### Calculated values of formation energy, mean nearest-neighbour distance and density for crystals of space group Cmmm

We calculate the formation energy, mean nearest-neighbour distance and density of 19 crystals of space group Cmmm with MACE-MPA-0 in MACE, and the table below gives the results. We take the mean atomic mass from the formula, not from the calculations.

```
crystal,formation energy (eV/atom),mean nearest-neighbour distance (Å),density (g/cm³),mean atomic mass (u)
CrW,0.115,2.597,13.8,117.9
AgPt3,-0.001,2.781,18.1,173.3
AgAu3,-0.036,2.938,16.1,174.7
Fe2CoPt,-0.082,2.608,11.7,91.4
CuPt,-0.096,2.618,15.1,129.3
VMo,-0.102,2.637,8.3,73.4
TaRe,-0.200,2.725,18.7,183.6
ScGa2InN4,-0.361,2.223,6.6,44.4
Zr2InCuAu,-0.368,2.743,9.4,111.6
Co2NiSi6,-0.466,2.323,4.9,38.3
Ti2Mo2CN,-0.744,2.066,7.0,52.3
ZnHgO2,-0.910,2.064,7.7,74.5
SrPt3O6,-1.174,2.066,10.0,76.9
ZnCd3O4,-1.187,2.239,7.6,58.3
ZrGe3Sn2O9,-1.590,2.047,5.4,46.0
Si3PbO8,-2.163,1.833,6.1,35.0
TaBiO4,-2.287,2.058,8.6,75.7
Mg7ZnO8,-2.662,2.118,3.9,22.7
Ba2SrZrTi2O9,-3.271,2.166,5.6,46.2
```

As a tendency, the table pairs a higher formation energy with a larger mean nearest-neighbour distance. CrW and Zr2InCuAu go against this tendency: CrW has the higher formation energy (0.115 eV/atom against -0.368 eV/atom), yet its mean nearest-neighbour distance is smaller, 2.597 Å against 2.743 Å. AgAu3 has the largest mean nearest-neighbour distance in the table, 2.938 Å, and Si3PbO8 has the smallest mean nearest-neighbour distance, 1.833 Å.